### The volume per atom and maximum zone-centre phonon frequency without LO shift of crystals of four elements

This table contains the volume per atom and maximum zone-centre phonon frequency without LO shift of 9 crystals of four elements. All values were obtained from calculations with PBEsol in Quantum ESPRESSO.

| crystal | structure | volume per atom (Å³) | max. phonon at Γ, no LO shift (cm⁻¹) |
|---|---|---|---|
| Rb2InAgCl6 | Fm-3m | 27.3 | 288.04 |
| CsSbP2O8 | P-3 | 15.7 | 1240.32 |
| HfPtRuSi2 | I-4m2 | 15.2 | 575.86 |
| HfTiPb2O6 | P4mm | 13.3 | 775.71 |
| HfTiPb2O6 | Fm-3m | 12.9 | 830.24 |
| YSc2InN4 | I-4m2 | 12.3 | 507.19 |
| YAl2InO6 | P-3m1 | 11.3 | 800.65 |
| TaNbCN | P4/mmm | 10.7 | 573.39 |
| Mg4SiSnO8 | F-43m | 10.4 | 780.99 |

Of the crystals in the table, Rb2InAgCl6 has the largest volume per atom (27.3 Å³) and Mg4SiSnO8 the smallest (10.4 Å³). The maximum zone-centre phonon frequency without LO shift does not appear to follow the volume per atom in any consistent way across this set of crystals.